# Table of formation energy, volume per atom and density for crystals of space group Cmmm that contain oxygen

This entry covers 9 crystals of space group Cmmm that contain oxygen. Their formation energy, volume per atom and density come from PBEsol calculations run in Quantum ESPRESSO 7.5.

```
crystal  formation energy (eV/atom)  volume per atom (Å³)  density (g/cm³)
La4PdO8                     −2.7337                13.977             7.22
TiSO                        −2.1118                13.954             3.81
La4NiO8                     −2.8625                13.429             7.06
MgHg3O4                     −0.7912                13.298            10.77
BiVO4                       −1.6904                12.669             7.08
Zr3HfO8                     −3.5212                12.652             6.35
MgCd3O4                     −1.4374                12.201             7.24
TaNb3O8                     −2.6348                11.663             6.97
MgZn3O4                     −1.7203                 9.622             6.14
```

No clear link between the volume per atom and the formation energy shows up in these results.